Calculations with vdW-DF-cx in SIESTA provided the minimum direct gap, electron affinity and ionisation energy of 9 films with (010) faces, which are listed in the table below. Structural relaxation preceded these calculations and was performed with PBE.

| crystal | crystal structure | film | minimum direct gap (eV) | electron affinity (eV) | ionisation energy (eV) |
|---|---|---|---|---|---|
| Sc5InN6(010) | Cmmm | 20.5 Å | 0.3 | 3.48 | 3.820 |
| Ga2SbAs(010) | Pmc2_1 | 7.3 Å | 0.5 | 3.99 | 4.436 |
| GaIn3Sb4(010) | Cm | 9.2 Å | 0.8 | 3.81 | 4.520 |
| RbKLa2Te4(010) | C2/m | 4.7 Å | 2.4 | 2.44 | 4.819 |
| TaAlN2O(010) | Cc | 9.2 Å | 1.5 | 3.57 | 4.972 |
| Ta2O5(010) | Cmmm | 6.6 Å | 2.8 | 3.77 | 5.524 |
| Cd5Se2S3(010) | Cm | 8.5 Å | 1.7 | 4.18 | 5.847 |
| MgZn4CdO6(010) | Cm | 5.0 Å | 2.0 | 4.43 | 6.381 |
| Si2N2O(010) | Cmc2_1 | 11.1 Å | 3.1 | 3.67 | 6.639 |

In general, a larger minimum direct gap goes with a higher ionisation energy, although the trend is not strict. RbKLa2Te4(010) and Cd5Se2S3(010) run against this tendency. RbKLa2Te4(010) has the larger minimum direct gap of the two (2.4 eV and 1.7 eV), while its ionisation energy is lower (4.819 eV and 5.847 eV). Ta2O5(010) and MgZn4CdO6(010) form a further exception: the larger minimum direct gap belongs to Ta2O5(010) (2.8 eV compared with 2.0 eV), yet its ionisation energy is lower (5.524 eV compared with 6.381 eV). Among these crystals, Si2N2O(010) has the largest minimum direct gap, at 3.1 eV, and Sc5InN6(010) the smallest, at 0.3 eV. The 4 crystals that contain oxygen have a mean minimum direct gap of 2.4 eV, while the others average 1.1 eV.